## Crystals that contain gallium: density of states near the Fermi level and Fermi velocity

Calculated values of density of states near the Fermi level and Fermi velocity are given below for 7 crystals that contain gallium. All calculations used optB86b-vdW and were run in VASP 6.6.1. Structural relaxation was carried out separately, with PBEsol, prior to these calculations.

<table>
<tr><th>crystal</th><th>structure</th><th>DOS within 0.2 eV of the Fermi level (states/eV per atom)</th><th>mean Fermi velocity (×10⁵ m/s)</th></tr>
<tr><td>GaTlTeSe</td><td>P4mm</td><td>0.41</td><td>6.4</td></tr>
<tr><td>YGa2</td><td>P6/mmm</td><td>0.41</td><td>6.4</td></tr>
<tr><td>GaInSb2</td><td>Cm</td><td>0.40</td><td>8.9</td></tr>
<tr><td>Ga3Au</td><td>I4/mmm</td><td>0.39</td><td>12.5</td></tr>
<tr><td>Ga3Au</td><td>Amm2</td><td>0.36</td><td>10.3</td></tr>
<tr><td>Ga3Au</td><td>Fm-3m</td><td>0.32</td><td>11.1</td></tr>
<tr><td>NbGa3</td><td>I4/mmm</td><td>0.15</td><td>3.5</td></tr>
</table>

Of the crystals listed, Ga3Au (I4/mmm) has the highest Fermi velocity (12.5 ×10⁵ m/s) and NbGa3 the lowest (3.5 ×10⁵ m/s). The density of states near the Fermi level shows no clear dependence on the Fermi velocity in these results. For the 3 entries that contain gold, the mean Fermi velocity is 11.3 ×10⁵ m/s. The remaining entries have a mean of 6.3 ×10⁵ m/s.